The following table gives calculated ionisation energy, electron affinity and minimum direct gap for 12 films with (100) faces. The calculations used HSE06 and were carried out in VASP 6.6.1. Keep in mind that the geometries come from an earlier relaxation with PBEsol.

```
crystal          crystal structure    film  ionisation energy (eV)  electron affinity (eV)  minimum direct gap (eV)
Cs2IF(100)                  P4/mbm  13.1 Å                     4.1                     0.8                    3.274
RbLiSe(100)                 P4/nmm  11.4 Å                     4.6                     1.7                    2.964
Pb2SeS(100)                 Pmn2_1   8.6 Å                     4.9                     3.3                    1.684
ZrTiO4(100)                  I-4m2   5.8 Å                     7.7                     3.4                    4.464
Ga2InSb3(100)                 Imm2   4.4 Å                     5.2                     3.5                    1.943
Sc2GeTe4(100)                I-4m2   8.7 Å                     4.9                     3.8                    1.146
AlGa2Sb2As(100)               Imm2   8.5 Å                     5.1                     3.9                    1.216
TiO2(100)                   rutile  11.5 Å                     8.7                     5.0                    3.657
AgIO4(100)                   I-42m   7.8 Å                     7.4                     5.9                    1.500
TiGeO4(100)                   Cmmm   9.6 Å                     8.6                     5.9                    2.672
SnO2(100)                   rutile   7.2 Å                     9.1                     6.0                    3.357
GeSnO4(100)                   Cmmm  12.9 Å                     9.1                     6.9                    2.311
```

Group the rows into the 6 crystals that contain oxygen and the rest. The first group has a mean ionisation energy of 8.4 eV, the second a mean of 4.8 eV. In most rows, a higher ionisation energy is paired with a larger electron affinity. Treat this as a tendency, not a rule. When ZrTiO4(100) and AlGa2Sb2As(100) are compared, the tendency is reversed: ZrTiO4(100) has the higher ionisation energy, 7.7 eV against 5.1 eV, yet its electron affinity is smaller, 3.4 eV against 3.9 eV.